Listed below are the distance to the site's neighbours and substitution energy of 12 chlorine-doped crystals. All values were calculated with r2SCAN+D3(BJ) using VASP 6.6.1.

| crystal | crystal structure | defect | mean distance to neighbours (Å) | substitution energy (eV) |
|---|---|---|---|---|
| W2Mo2Se3S5 | P3m1 | Cl-doped, cell of 36 atoms | 2.54 | 1.58 |
| WMo3Se5S3 | P3m1 | Cl-doped, cell of 36 atoms | 2.53 | 1.17 |
| TiMoS4 | P-6m2 | Cl-doped, cell of 24 atoms | 2.49 | 0.64 |
| TaMoS4 | P-6m2 | Cl-doped, cell of 24 atoms | 2.50 | 0.61 |
| InSe | P-6m2 | Cl-doped, cell of 32 atoms | 2.75 | 0.53 |
| PtSn2S6 | C2/m | Cl-doped, cell of 27 atoms | 2.71 | 0.24 |
| Hf2SeS3 | P3m1 | Cl-doped, cell of 24 atoms | 2.66 | 0.14 |
| Sb2Te2Se | P-1 | Cl-doped, cell of 30 atoms | 3.13 | -0.18 |
| BiSI | Pnma | Cl-doped, cell of 24 atoms | 2.88 | -0.46 |
| Sn3Se4S2 | P-3m1 | Cl-doped, cell of 36 atoms | 2.78 | -0.64 |
| MoTeSe | Pm | Cl-doped, cell of 24 atoms | 2.64 | -0.66 |
| TaSn2Se4S2 | P3m1 | Cl-doped, cell of 36 atoms | 2.80 | -0.76 |

The distance to the site's neighbours ranges from 2.49 Å for Cl-doped TiMoS4 to 3.13 Å for Cl-doped Sb2Te2Se. The substitution energy mostly decreases as the distance to the site's neighbours increases. This does not hold for Cl-doped InSe and Cl-doped MoTeSe. The distance to the site's neighbours of Cl-doped InSe is larger, 2.75 Å against 2.64 Å, while its substitution energy is higher, 0.53 eV against -0.66 eV. Cl-doped W2Mo2Se3S5 is also an exception. Although a larger distance to the site's neighbours is recorded for Cl-doped W2Mo2Se3S5 than for Cl-doped TiMoS4 (2.54 Å vs. 2.49 Å), a higher substitution energy is obtained for it (1.58 eV vs. 0.64 eV). Averaged over the 5 crystals that contain molybdenum, the distance to the site's neighbours is 2.54 Å. Over the other crystals it is 2.82 Å.

The energies listed are for neutral defects. Atoms are taken as exchanged with the pure elements.